## Computed values of volume per atom and effective electron mass for crystals of space group R-3m

In the following table I have gathered the volume per atom and effective electron mass of 9 crystals of space group R-3m, which were obtained from r2SCAN calculations carried out in VASP 6.6.1.

```
crystal    volume per atom (Å³)  electron mass (mₑ)
K2LiLuCl6                  26.6               0.710
Sn2Se3S                    26.3               0.335
YCuS2                      25.4               0.696
Si3Ge2                     21.1               0.264
Li4SeS                     16.6               0.386
Sr3Ta2O8                   15.8               0.436
CuBiF4                     14.0               0.902
ScAgF4                     13.1               0.639
B6P                         8.7               0.362
```

In this table, the volume per atom and the effective electron mass do not seem to be related in any clear way.